Calculated values: mean nearest-neighbour distance and band gap of films that contain fluorine

The following table gives calculated mean nearest-neighbour distance and band gap for 9 films that contain fluorine. The calculations used PBEsol as implemented in the unnamed plane-wave code.

| crystal | crystal structure | film | mean nearest-neighbour distance (Å) | band gap (eV) |
|---|---|---|---|---|
| K2SiF6(110) | Fm-3m | 8.6 Å | 1.938 | 6.863 |
| Ge3Sn3F2(10-10) | – | 11 Å, H-capped, F at the surface | 2.203 | 0.000 |
| Cs2PtBr4F2(110) | – | 8 Å, F at the surface | 2.467 | 1.657 |
| MnNiF6(11-20) | R-3 | 7.4 Å | 1.799 | 0.000 |
| CdF2(110) | fluorite | 3.8 Å | 2.218 | 3.272 |
| Co2NF(010) | C2/m | 5.7 Å | 1.828 | 0.000 |
| KSrCO3F(11-20) | P-6m2 | 5.2 Å | 1.822 | 3.656 |
| BaCuF4(010) | Cmc2_1 | 14.3 Å | 2.082 | 0.000 |
| MgF2(110) | rutile | 16.4 Å | 1.965 | 5.934 |

Knowing the mean nearest-neighbour distance of one of these crystals gives little indication of its band gap.